The table below lists the mean nearest-neighbour distance and density of 7 crystals of four elements, calculated with PBEsol in Quantum ESPRESSO 7.5. The mean atomic mass listed in the table is not a calculated result. It follows directly from the chemical formula.

| crystal | structure | mean nearest-neighbour distance (Å) | density (g/cm³) | mean atomic mass (u) |
|---|---|---|---|---|
| TiTaNbC3 | P3m1 | 2.189 | 9.313 | 59.6 |
| Al6Co2RhRu3 | Cm | 2.504 | 7.551 | 57.2 |
| Na2NbOsO6 | R-3 | 2.045 | 6.106 | 42.5 |
| ScSnSbTe4 | F222 | 2.942 | 6.032 | 113.7 |
| GaIn3As2P2 | R3m | 2.498 | 5.121 | 78.2 |
| Sc2HfGeO7 | Cm | 1.878 | 5.107 | 41.2 |
| Na2LiAlH6 | Fm-3m | 1.929 | 1.479 | 8.6 |

Of the crystals in the table, ScSnSbTe4 has the largest mean nearest-neighbour distance (2.942 Å) and Sc2HfGeO7 the smallest (1.878 Å). There is a general tendency for the mean atomic mass to be higher in crystals whose mean nearest-neighbour distance is larger. The tendency does not hold for Al6Co2RhRu3 and TiTaNbC3. Although the mean nearest-neighbour distance of Al6Co2RhRu3 is larger (2.504 Å, compared with 2.189 Å), its mean atomic mass of 57.2 u is lower than the 59.6 u of TiTaNbC3.